# Crystals with the wurtzite structure: lattice parameter c, elastic constant C13 and minimum direct gap

For 7 crystals with the wurtzite structure, the lattice parameter c, elastic constant C13 and minimum direct gap listed here were obtained from calculations with GFN1-xTB, carried out in tblite.

```
crystal,c (Å),C13 (GPa),minimum direct gap (eV)
BN,4.21,77,9.7
BP,5.34,43,2.6
GeC,5.40,62,3.0
BAs,5.50,38,2.6
CuCl,6.40,48,1.8
CuBr,6.75,39,2.2
CuI,7.20,37,2.7
```

In general, a larger lattice parameter c is accompanied by a lower elastic constant C13, though the relation is not strict. An exception is found in GeC and BP. The lattice parameter c of GeC is larger (5.40 Å against 5.34 Å), but its elastic constant C13, at 62 GPa, is higher than that of BP, at 43 GPa. Of the crystals in the table, BN has the highest elastic constant C13, at 77 GPa, and CuI the lowest, at 37 GPa.